# Crystals that contain indium: mean nearest-neighbour distance, longitudinal speed of sound and bulk modulus

Below are mean nearest-neighbour distance, longitudinal speed of sound and bulk modulus for 10 crystals that contain indium, as obtained from calculations with SevenNet-0 in SevenNet.

| crystal | structure | mean nearest-neighbour distance (Å) | longitudinal speed of sound (km/s) | bulk modulus (GPa) |
|---|---|---|---|---|
| InFeO3 | R-3 | 2.0380 | 6.396 | 167.9 |
| Y3InP2N2 | P4/mmm | 2.6507 | 5.888 | 107.1 |
| Al2In2BP5 | Cm | 2.2675 | 5.781 | 82.0 |
| Y3InP3N | P4/mmm | 2.7395 | 5.556 | 91.1 |
| Al3InSbAs3 | Ima2 | 2.5343 | 4.483 | 54.9 |
| CaInAsO | P6_3mc | 2.3098 | 3.970 | 42.8 |
| In5Sb2P3 | I-4m2 | 2.6589 | 3.523 | 42.7 |
| In2Ag2Se3S | C2 | 2.5821 | 3.331 | 43.7 |
| Ga2InSb3 | Cm | 2.7275 | 3.234 | 37.7 |
| InTlS2 | P6_3/mmc | 2.8142 | 3.161 | 41.9 |

Of all entries, InFeO3 shows the highest longitudinal speed of sound (6.396 km/s) and InTlS2 the lowest (3.161 km/s). Where the bulk modulus is higher, the longitudinal speed of sound is usually higher too. The tendency does not hold for Y3InP3N compared with Al2In2BP5. With bulk modulus values of 91.1 GPa and 82.0 GPa, their longitudinal speeds of sound are 5.556 km/s and 5.781 km/s, so the longitudinal speed of sound of Y3InP3N is lower.

Whether each of these crystals can actually be made is not established by calculations of this kind, and some are known only on paper.